Below are 12 films that contain lanthanum with their surface energy, work function and density of states near the Fermi level, all calculated with PBE using SIESTA.

| crystal | crystal structure | film | surface energy (J/m²) | work function (eV) | DOS within 0.2 eV of the Fermi level (states/eV per atom) |
|---|---|---|---|---|---|
| LaCo2B2(100) | I4/mmm | 3.6 Å | 2.26 | 3.305 | 0.5 |
| LaMn2Si2(101) | I4/mmm | 11.3 Å | 1.73 | 4.378 | 0.8 |
| LaCo2SiGe(100) | I4mm | 6.0 Å | 1.71 | 3.523 | 0.8 |
| LaGa2(11-20) | P6/mmm | 10.7 Å | 1.21 | 3.577 | 0.9 |
| LaY(11-20) | R3m | 3.7 Å | 1.13 | 1.825 | 2.5 |
| LaTiSi2(100) | Pmn2_1 | 9.3 Å | 1.11 | 2.875 | 0.8 |
| La2ZnAu(110) | P4/mmm | 10.7 Å | 0.96 | 2.136 | 1.0 |
| La4BiSb(100) | I4mm | 4.7 Å | 0.88 | 1.804 | 1.9 |
| La3In(111) | Cu3Au type | 5.9 Å | 0.83 | 2.443 | 1.3 |
| La2BiO2(101) | I4/mmm | 11.6 Å | 0.79 | 1.402 | 0.1 |
| SrLaBi(100) | I4/mmm | 4.9 Å | 0.77 | 1.463 | 1.8 |
| LaIn3(111) | Cu3Au type | 8.3 Å | 0.74 | 3.290 | 0.8 |

As a tendency, the work function is larger where the surface energy is higher. An exception: LaY(11-20) has a higher surface energy than LaIn3(111) (1.13 J/m² against 0.74 J/m²), and still its work function of 1.825 eV is smaller than that of LaIn3(111), 3.290 eV.